This section collects lattice parameter a and lattice parameter b for 6 crystals of space group Pmmn that contain nitrogen. The values are results of r2SCAN calculations carried out with the unnamed plane-wave code. The mean atomic mass requires no calculation of the crystal. It is obtained from the formula alone.

```
crystal,a (Å),b (Å),mean atomic mass (u)
Hf2CN,3.25,4.5710,96
ScZrN2,3.21,4.5410,41
ScGaN2,3.08,4.4515,36
Nb2CN,3.15,4.4256,53
ScAlN2,3.00,4.3754,25
Ti2CN,3.02,4.2723,30
```

At the upper end of the lattice parameter a column stands Hf2CN with 3.25 Å. At the lower end stands ScAlN2 with 3.00 Å. When the crystals are compared pairwise, the one with the larger lattice parameter a mostly has the higher mean atomic mass too. An exception is found in ScZrN2 and Nb2CN. The lattice parameter a is 3.21 Å for ScZrN2 and 3.15 Å for Nb2CN, so ScZrN2 has the larger lattice parameter a, while its mean atomic mass, 41 u, is lower than that of Nb2CN, 53 u.